Using PET-OMat-S in UPET 0.3.1, we calculated the distance to the site's neighbours, change in volume per atom and substitution energy of 9 bromine-doped crystals, and the results are collected in the table below.

| crystal | crystal structure | defect | mean distance to neighbours (Å) | change in volume (%) | substitution energy (eV) |
|---|---|---|---|---|---|
| PdTe2 | CdI2 type | Br-doped, +0.8% biaxial strain in the (0001) plane, cell of 27 atoms | 2.7745 | 0.129 | −0.1 |
| Nb3Se4 | P6_3/m | Br-doped, cell of 42 atoms | 2.8261 | 0.825 | 1.1 |
| Zn2BeHgTe4 | Pmm2 | Br-doped, cell of 32 atoms | 2.9555 | 0.867 | −0.1 |
| La2Sb2TeS | P4/nmm | Br-doped, cell of 24 atoms | 3.1249 | 1.097 | 0.3 |
| CdHClO | P6_3mc | Br-doped, cell of 32 atoms | 2.8217 | 1.282 | 0.5 |
| MoP2 | Cmc2_1 | Br-doped, cell of 36 atoms | 2.4740 | 1.519 | 2.2 |
| Na2Ga2Se3 | C2/m | Br-doped, cell of 28 atoms | 2.7718 | 1.743 | 0.1 |
| Hf2CS | R-3m | Br-doped, cell of 28 atoms | 2.8063 | 1.878 | 2.3 |
| MgHgSe2 | R3m | Br-doped, cell of 28 atoms | 2.9659 | 2.063 | −0.2 |

The change in volume per atom spans the range from 0.129 % for Br-doped PdTe2 to 2.063 % for Br-doped MgHgSe2. The change in volume per atom and the substitution energy show no clear relation to each other here. Those 3 crystals that contain tellurium come out at 0.698 % for the mean change in volume per atom, and the remaining crystals at 1.552 %. Each defect carries no charge, and its energy assumes that atoms are exchanged with the pure elements.